For 15 crystals that contain oxygen, the band gap, formation energy and volume per atom were calculated with HSE06, using VASP 6.6.1. The values are collected below. Unlike the other columns, the mean atomic mass comes from the formula, not from the calculations.

```
crystal               structure  band gap (eV)  mean atomic mass (u)  formation energy (eV/atom)  volume per atom (Å³)
CdSiO3                     R-3c           4.42                  37.7                     -1.9691                 9.171
Li8GeSnO8                  Amm2           5.12                  20.8                     -2.0131                10.004
V2GaInO8                     P2           3.04                  34.5                     -2.0995                10.307
Li3VO4                    I-42m           5.83                  17.0                     -2.4687                10.552
Sr2VAlO6                  Fm-3m           2.64                  34.9                     -2.9455                10.878
Li6PIO5                   F-43m           6.91                  21.5                     -2.2171                11.392
HfGeO4                 I4_1/amd           6.35                  52.5                     -2.7574                11.467
BaSnO3         cubic perovskite           2.62                  60.8                     -2.3035                14.036
NaSr2AuO4                P4/mmm           3.17                  57.4                     -1.8218                14.826
YCuO2                  P6_3/mmc           4.01                  46.1                     -2.5870                15.323
TaBiO4                 I4_1/amd           4.04                  75.7                     -2.1294                15.721
Si3SnO8                      P3           5.49                  27.6                     -2.5605                17.668
CaGaAsO                  P6_3mc           2.47                  50.2                     -1.7244                19.046
Ag2HgSiTe2SeO                Cm           1.17                  99.3                     -0.4827                27.431
Ba8S7O                    P-3m1           2.76                  83.7                     -2.2210                30.837
```

Sorting by mean atomic mass roughly sorts by volume per atom as well, in the same direction. HfGeO4 and Si3SnO8 go the other way. Although the mean atomic mass of HfGeO4 is higher (52.5 u versus 27.6 u), its volume per atom of 11.467 Å³ is smaller than the 17.668 Å³ found for Si3SnO8.